### Formation energy, mean nearest-neighbour distance, minimum direct gap and effective electron mass across crystals that contain germanium

This table holds calculated values of formation energy, mean nearest-neighbour distance, minimum direct gap and effective electron mass for 7 crystals that contain germanium. The calculations used PBE and were run in VASP.

```
crystal     structure  formation energy (eV/atom)  mean nearest-neighbour distance (Å)  minimum direct gap (eV)  electron mass (mₑ)
Lu2SiGeO7          Pm                      −2.933                                 1.77                      4.1                 0.5
Si5Ge          Cmc2_1                       0.102                                 2.37                      0.5                 0.3
GeSnSb4S8          Cm                      −0.200                                 2.52                      0.6                 0.2
Si3GeSn2N8         C2                      −0.356                                 1.80                      1.8                 0.3
SiGeSn2O8        Cmmm                      −1.788                                 1.88                      1.1                 0.2
Mg2TiGeO6          Cc                      −2.521                                 1.83                      3.6                 0.5
Ge3Sn3N8          P-6                       0.185                                 1.91                      0.6                 0.1
```

At the top of the formation energy range stands Ge3Sn3N8 with 0.185 eV/atom. At the bottom stands Lu2SiGeO7 with −2.933 eV/atom. Crystals with a higher formation energy mostly have a smaller minimum direct gap. Compare Si3GeSn2N8 and SiGeSn2O8: the formation energy is −0.356 eV/atom for Si3GeSn2N8 and −1.788 eV/atom for SiGeSn2O8, while the minimum direct gap is 1.8 eV and 1.1 eV. Against the tendency, the minimum direct gap of Si3GeSn2N8 is larger. The 3 crystals that contain oxygen have a mean formation energy of −2.414 eV/atom, the others one of −0.067 eV/atom.